For 17 films with (110) faces, the net spin moment per atom and work function were calculated with PBEsol using VASP and are given below.

```
crystal          crystal structure                     film  net moment per atom (μB)  work function (eV)
HfTiCrN3(110)                 I4mm                    4.3 Å                       0.3               2.729
HfCo(110)                CsCl type                   11.0 Å                       0.0               4.019
Mn2Fe3Ni5(110)                   –   9 Å, Mn at the surface                       1.9               4.459
Fe5CoNi4(110)                 P2/m                    8.5 Å                       1.8               4.584
Co(110)                        fcc                    6.1 Å                       1.7               4.614
Ti2ZnAl(110)                     –   9 Å, Al at the surface                       0.1               4.665
Co2Ag(110)                  I4/mmm                    5.7 Å                       1.2               4.691
MnCo(110)                CsCl type                    4.0 Å                       1.9               4.758
Al2CoCu(110)                P4/mmm                    6.0 Å                       0.0               4.774
Co3Ni2Si10(110)                  –  10 Å, Ni at the surface                       0.0               4.802
AlFe(110)                CsCl type                    6.0 Å                       0.8               4.808
CoNiCu(110)                   I4mm                    7.0 Å                       0.8               4.814
Fe(110)                        bcc                    3.9 Å                       2.6               4.954
FeCo(110)                CsCl type                   11.9 Å                       2.2               4.961
Al2CoIr(110)                P4/mmm                    8.3 Å                       0.0               5.046
Ni2Pt(110)                  I4/mmm                    5.6 Å                       0.6               5.323
Ti3SO5(110)                      –   10 Å, S at the surface                       0.0               5.864
```

A plot of the work function against the net spin moment per atom would show no clear trend for this set. Of the crystals listed, Ti3SO5(110) has the largest work function (5.864 eV) and HfTiCrN3(110) the smallest (2.729 eV).